### Calculated band gap, ionisation energy and electron affinity of films with (11-20) faces

The table below holds the band gap, ionisation energy and electron affinity of 10 films with (11-20) faces. All values were calculated with PBE in GPAW. The geometries come from an earlier relaxation with PBEsol.

| crystal | crystal structure | film | band gap (eV) | ionisation energy (eV) | electron affinity (eV) |
|---|---|---|---|---|---|
| Mg5Si5Bi2As8(11-20) | – | 10 Å, Bi at the surface | 0.26 | 4.3 | 4.06 |
| Pb3SeS2(11-20) | P-3m1 | 8.4 Å | 1.23 | 4.6 | 3.38 |
| MgGeSe3(11-20) | R3c | 9.9 Å | 0.98 | 5.1 | 4.11 |
| LiAlO2(11-20) | R-3m | 4.2 Å | 2.52 | 5.2 | 2.68 |
| Al2GaAs2P(11-20) | P3m1 | 5.9 Å | 0.33 | 5.3 | 5.02 |
| CdHg2Se3(11-20) | P3m1 | 8.7 Å | 0.83 | 5.4 | 4.57 |
| MgZn2Te3(11-20) | P3m1 | 4.4 Å | 2.72 | 5.5 | 2.79 |
| CdSe(11-20) | wurtzite | 6.4 Å | 1.79 | 5.8 | 4.02 |
| LiNbO3(11-20) | R-3 | 10.4 Å | 3.74 | 7.1 | 3.32 |
| TiO2(11-20) | P6_222 | 9.5 Å | 2.92 | 7.2 | 4.27 |

- The band gap of LiNbO3(11-20), 3.74 eV, is the largest in the table, and that of Mg5Si5Bi2As8(11-20), 0.26 eV, is the smallest.
- Where the band gap is larger, the ionisation energy is mostly higher too.
- A counterexample is Pb3SeS2(11-20), whose band gap of 1.23 eV is larger than the 0.33 eV of Al2GaAs2P(11-20), while its ionisation energy, 4.6 eV, is lower than the 5.3 eV found for Al2GaAs2P(11-20).
- A further exception is LiAlO2(11-20). Its band gap of 2.52 eV is larger than that of CdHg2Se3(11-20) (0.83 eV), yet its ionisation energy of 5.2 eV is lower than the 5.4 eV of CdHg2Se3(11-20).
- The mean band gap is 3.06 eV for the 3 crystals that contain oxygen and 1.16 eV for all others.